# Calculated maximum shift of a host atom and outward shift of the neighbours of point defects in crystals that contain nitrogen

This exercise uses 10 point defects in crystals that contain nitrogen. Their maximum shift of a host atom and outward shift of the neighbours come from calculations with PBE in GPAW.

```
crystal     crystal structure                                                               defect  max. shift of a host atom (Å)  mean outward shift of neighbours (Å)
Ge5SnN8                 F-43m           Ge-on-N antisite (next to 3 Ge and 1 Sn), cell of 28 atoms                           0.60                                  0.25
AlB5N6                   P31m                            N vacancy (site 3 of 3), cell of 35 atoms                           0.51                                  0.15
AlB2N3                     Cm                            N vacancy (next to 2 B), cell of 29 atoms                           0.45                                  0.14
B2PN                      R3m                            B vacancy (next to 1 N), cell of 27 atoms                           0.22                                  0.17
Si2Ge3SnN8                 Pm                            N vacancy (site 8 of 8), cell of 27 atoms                           0.18                                 -0.04
Si4GeSnN8                  Pm                            N vacancy (site 6 of 8), cell of 27 atoms                           0.17                                 -0.07
ScAl7N8                    Pm                    Sc-on-Al antisite (site 4 of 7), cell of 32 atoms                           0.13                                  0.12
AlBPN                    P3m1  N vacancy, −1% biaxial strain in the (0001) plane, cell of 35 atoms                           0.09                                  0.00
Si3Ge3N8                 Imm2                    Si-on-Ge antisite (4-fold site), cell of 28 atoms                           0.08                                 -0.08
Zr3CN2                 I4/mmm                                    N-on-C antisite, cell of 30 atoms                           0.02                                  0.01
```

Crystals with a larger outward shift of the neighbours mostly have a larger maximum shift of a host atom as well. Not every pair follows the trend. Take the N-on-C antisite in Zr3CN2 and the N vacancy in Si4GeSnN8, with an outward shift of the neighbours of 0.01 Å and -0.07 Å. The maximum shift of a host atom values are 0.02 Å and 0.17 Å. So the maximum shift of a host atom of the N-on-C antisite in Zr3CN2 is smaller, against the trend. 3 crystals in the table contain silicon. Their mean outward shift of the neighbours is -0.06 Å. The other crystals have a mean outward shift of the neighbours of 0.12 Å. Of all the crystals, the Ge-on-N antisite in Ge5SnN8 has the largest outward shift of the neighbours. It is 0.25 Å. At the other end stands the Si-on-Ge antisite in Si3Ge3N8, with -0.08 Å.